For 7 crystals that contain yttrium, the band gap and formation energy were calculated with PBE in GPAW. The values are collected in the following table.

<table>
<tr><th>crystal</th><th>structure</th><th>band gap (eV)</th><th>formation energy (eV/atom)</th></tr>
<tr><td>YOF</td><td>R-3m</td><td>5.02</td><td>-3.887</td></tr>
<tr><td>Y2ZrHfO7</td><td>Imma</td><td>3.06</td><td>-3.503</td></tr>
<tr><td>Y4N3F3</td><td>P2/m</td><td>0.90</td><td>-2.401</td></tr>
<tr><td>YAuGe</td><td>P6_3mc</td><td>0.00</td><td>-0.865</td></tr>
<tr><td>Li3YBi2</td><td>P-3m1</td><td>0.00</td><td>-0.695</td></tr>
<tr><td>Y5Si3C</td><td>P6_3/mcm</td><td>0.00</td><td>-0.669</td></tr>
<tr><td>BaYSiH</td><td>P-6m2</td><td>0.00</td><td>-0.461</td></tr>
</table>

Crystals with a higher formation energy tend to have a smaller band gap. Of all entries, BaYSiH shows the highest formation energy and YOF the lowest, with values of -0.461 eV/atom and -3.887 eV/atom.